We calculated mean nearest-neighbour distance, band gap and surface energy for 14 films that contain bismuth with r2SCAN. VASP was used for all runs. The results are listed below.

```
crystal	crystal structure	film	mean nearest-neighbour distance (Å)	band gap (eV)	surface energy (J/m²)
NbSi2BiO8(100)	I-4m2	10.2 Å	1.720	2.010	0.53
BiVO4(110)	I4_1/amd	5.2 Å	1.797	3.630	0.51
SrBi2O6(11-20)	P-31m	11.2 Å	2.119	1.235	1.07
Ba2TaBiO6(010)	C2/m	9.1 Å	2.143	1.111	0.92
BiS2(001)	C2/m	13.2 Å	2.401	1.494	0.16
TiCoBi(110)	half-Heusler	8.4 Å	2.411	0.386	1.51
GaNiIrBi(010)	Pmn2_1	10.5 Å	2.491	0.000	1.50
SrPd2BiP(110)	I4mm	4.4 Å	2.529	0.000	0.61
Al2InBi2As(010)	Cm	6.7 Å	2.590	0.246	0.49
YPtBi(110)	half-Heusler	9.5 Å	2.803	0.000	1.10
LuBi(001)	rock salt	9.2 Å	3.046	0.000	0.56
CaBi2(001)	Cmcm	4.5 Å	3.077	0.000	0.47
InBiTe2(11-20)	R-3m	6.7 Å	3.104	0.000	0.40
Ca2AuBi(110)	Heusler	7.9 Å	3.167	0.000	0.57
```

A larger mean nearest-neighbour distance tends to go with a smaller band gap. This is a tendency, not a strict rule. The tendency does not hold for Al2InBi2As(010) and GaNiIrBi(010). Here Al2InBi2As(010) has the larger mean nearest-neighbour distance, 2.590 Å against 2.491 Å, but a larger band gap, 0.246 eV against 0.000 eV.